## Formation energy and minimum direct gap of crystals of three elements, calculated values

Below are 16 crystals of three elements with their formation energy and minimum direct gap. The values were calculated with MS2, using VASP 6.6.1. The mean atomic masses are taken from the formulas and were not calculated.

| crystal | structure | formation energy (eV/atom) | minimum direct gap (eV) | mean atomic mass (u) |
|---|---|---|---|---|
| MgSiO3 | R-3 | −2.8995 | 6.8 | 20 |
| Si2GeO6 | C2 | −2.4847 | 5.1 | 25 |
| ZrHfO4 | I4_1/a | −3.6607 | 4.7 | 56 |
| SiGeO4 | Cmmm | −2.2834 | 3.4 | 27 |
| NaTaO3 | cubic perovskite | −2.7376 | 3.2 | 50 |
| TiGeO3 | Amm2 | −2.3131 | 2.4 | 34 |
| Cs2SnSe3 | C2/m | −1.0303 | 2.3 | 104 |
| LaScO3 | P-6m2 | −3.3779 | 2.2 | 46 |
| Tl3I2Br | P-6m2 | −0.7058 | 2.0 | 158 |
| PbTiO3 | cubic perovskite | −2.4783 | 1.9 | 61 |
| TiSnO3 | Amm2 | −2.4178 | 1.8 | 43 |
| TaVO5 | P2/m | −2.5468 | 0.9 | 45 |
| KMgBi | P4/nmm | −0.4716 | 0.5 | 91 |
| InBP2 | P-4m2 | 0.0232 | 0.2 | 47 |
| Si7GeSn2 | Imm2 | 0.1273 | 0.2 | 51 |
| GaInN2 | R3m | −0.1737 | 0.2 | 53 |

In most cases, the crystal with the higher formation energy has the smaller minimum direct gap. An exception is SiGeO4: its formation energy is higher than that of TaVO5 (−2.2834 eV/atom against −2.5468 eV/atom), yet its minimum direct gap is larger (3.4 eV against 0.9 eV). Si2GeO6 and PbTiO3 have nearly the same formation energy (−2.4847 eV/atom and −2.4783 eV/atom) but clearly different minimum direct gaps (5.1 eV and 1.9 eV).